### Minimum direct gap and ionisation energy of films that contain scandium

The table below lists minimum direct gap and ionisation energy for 7 films that contain scandium. All values were calculated with revPBE in SIESTA. The crystal structures had been relaxed beforehand with PBE, a different method from the one used here.

```
crystal          crystal structure    film  minimum direct gap (eV)  ionisation energy (eV)
Sc2SeC(11-20)                 R-3m   7.0 Å                    0.993                    3.67
YSc4N5(100)                   C2/m  18.8 Å                    0.362                    3.29
YSc2N3(010)                   Immm   7.0 Å                    0.226                    2.90
Sc2AlN3(001)                  Immm  13.9 Å                    0.722                    2.83
YScInN3(11-20)                P3m1   5.0 Å                    0.485                    3.10
ScAlMgO4(11-20)                R3m   8.2 Å                    3.836                    5.39
Sc4InN5(110)                I4/mmm   6.8 Å                    1.037                    3.51
```

The ionisation energy ranges from 2.83 eV for Sc2AlN3(001) to 5.39 eV for ScAlMgO4(11-20). Crystals with a higher ionisation energy mostly have a larger minimum direct gap as well. It is a tendency, not a strict rule. Against this, YSc4N5(100) has a higher ionisation energy than Sc2AlN3(001) (3.29 eV against 2.83 eV). Its minimum direct gap, 0.362 eV, is smaller than that of Sc2AlN3(001), 0.722 eV. Split the table by whether the crystals contain yttrium. The 3 that do average 3.10 eV in ionisation energy, the others 3.85 eV.